### Crystals that contain selenium: longitudinal speed of sound, elastic constant C11 and Young's modulus

This report covers 12 crystals that contain selenium. Their longitudinal speed of sound, elastic constant C11 and Young's modulus were obtained from PET-OMAD-S calculations carried out with UPET.

| crystal | longitudinal speed of sound (km/s) | C11 (GPa) | Young's modulus (GPa) |
|---|---|---|---|
| BeCdSeS (R3m) | 4.6 | 97 | 70.6 |
| Zn4Te2SeS (R3m) | 4.1 | 95 | 69.0 |
| Zn2TeSe (R3m) | 4.0 | 94 | 63.7 |
| Zn4Te3Se (P-43m) | 3.8 | 72 | 62.0 |
| GeSnTeSe (R3m) | 3.4 | 80 | 60.1 |
| Zn2InAgSe4 (I-42m) | 3.9 | 74 | 56.9 |
| Zn2Hg2SeS3 (P3m1) | 3.7 | 83 | 56.5 |
| Zn2HgTeSe2 (P3m1) | 3.5 | 82 | 53.2 |
| AlAgSiSe4 (I-4) | 3.6 | 52 | 50.9 |
| Zn3Cd2Te3Se2 (R3m) | 3.6 | 76 | 50.3 |
| KInSe2 (I4/mcm) | 2.9 | 37 | 31.4 |
| SrWSe4 (I4_1/a) | 2.8 | 50 | 25.4 |

Sorted from the highest elastic constant C11 to the lowest elastic constant C11, the list starts with BeCdSeS at 97 GPa and ends with KInSe2 at 37 GPa. There is a tendency in the table: a higher Young's modulus mostly comes with a higher elastic constant C11. Compare Zn4Te3Se with Zn2HgTeSe2. Although Zn4Te3Se has a higher Young's modulus (62.0 GPa versus 53.2 GPa), its elastic constant C11 is lower (72 GPa versus 82 GPa).